Minimum optical phonon frequency, maximum zone-centre phonon frequency without LO shift and mean nearest-neighbour distance for crystals that contain tantalum

Here we look at 11 crystals that contain tantalum. Their minimum optical phonon frequency, maximum zone-centre phonon frequency without LO shift and mean nearest-neighbour distance were calculated with PET-OMAD-S, using UPET 0.3.1, and are collected in the table.

\begin{tabular}{lrrr}
\hline
crystal & min. optical phonon at Γ (cm⁻¹) & max. phonon at Γ, no LO shift (cm⁻¹) & mean nearest-neighbour distance (Å) \\
\hline
Ta2NbPO10 (Pm) & -472.20 & 1242.41 & 1.780 \\
TiTaAl6 (C2/m) & 145.22 & 341.30 & 2.694 \\
Ta3Nb3C4 (P3m1) & -55.99 & 671.81 & 2.158 \\
TaV2MoGe2 (P4mm) & 88.54 & 323.38 & 2.550 \\
TaNb2C3 (I4/mmm) & 112.15 & 619.75 & 2.210 \\
Ti7TaSiC3 (Cm) & 58.15 & 677.31 & 2.125 \\
Ti2Ta2CN (P3m1) & 53.47 & 657.74 & 2.121 \\
Ta2NbV2C5 (Imm2) & 87.98 & 671.86 & 2.121 \\
TaInO4 (I4\_1/amd) & -80.35 & 875.01 & 2.002 \\
TaPtSi2 (Pmn2\_1) & 51.12 & 400.43 & 2.524 \\
TaNb3Bi2As2 (Cm) & 79.20 & 276.56 & 2.654 \\
\hline
\end{tabular}

The highest minimum optical phonon frequency in the table is that of TiTaAl6, at 145.22 cm⁻¹. At the other end stands Ta2NbPO10, with -472.20 cm⁻¹. Crystals with a higher minimum optical phonon frequency mostly have a larger mean nearest-neighbour distance as well. Check Ta2NbV2C5 and TaPtSi2 for yourself. Ta2NbV2C5 has the higher minimum optical phonon frequency (87.98 cm⁻¹, against 51.12 cm⁻¹ for TaPtSi2), yet its mean nearest-neighbour distance (2.121 Å) is smaller than that of TaPtSi2 (2.524 Å). Look at the phonon frequencies listed in the table. Any value printed with a minus sign is really an imaginary frequency, and its presence means the structure is not stable in the form given.